### Band gap, volume per atom and formation energy of crystals of space group P3m1

Below are 14 crystals of space group P3m1. For each, the table gives band gap, volume per atom and formation energy, calculated with r2SCAN+D3(BJ) in the unnamed plane-wave code.

| crystal | band gap (eV) | volume per atom (Å³) | formation energy (eV/atom) |
|---|---|---|---|
| LiAsO2 | 2.090 | 12.843 | -1.43 |
| PtSnS4 | 1.175 | 21.072 | -0.55 |
| Pt4Te5S3 | 0.000 | 22.254 | -0.41 |
| TiSn2SeS5 | 0.418 | 22.299 | -0.86 |
| HfSn2SeS5 | 1.072 | 23.332 | -1.00 |
| ZrSn2SeS5 | 1.003 | 23.425 | -0.99 |
| Hf4PtSe8S2 | 0.575 | 23.929 | -1.39 |
| Pt4Te7S | 0.000 | 24.093 | -0.41 |
| Mo2Te3Se | 0.662 | 24.102 | -0.39 |
| Y2Bi2NCl | 0.000 | 24.479 | -0.90 |
| Nb2Te3Se | 0.000 | 25.996 | -0.62 |
| Ga5SbTe7Se2 | 0.000 | 26.686 | -0.24 |
| Y2Bi2AsCl | 0.000 | 29.805 | -0.84 |
| Y2Bi2SbCl | 0.000 | 31.875 | -0.70 |

Y2Bi2SbCl has the largest volume per atom in the table, at 31.875 Å³. LiAsO2 has the smallest volume per atom, at 12.843 Å³. Crystals with a larger band gap mostly have a smaller volume per atom. The trend is not strict. Not every crystal fits. Mo2Te3Se has a larger band gap than Pt4Te5S3 (0.662 eV against 0.000 eV), but a larger volume per atom (24.102 Å³ against 22.254 Å³). Consider the series TiSn2SeS5 22.299 Å³, ZrSn2SeS5 23.425 Å³, HfSn2SeS5 23.332 Å³. One element moves down a group, but the volume per atom changes direction along the way.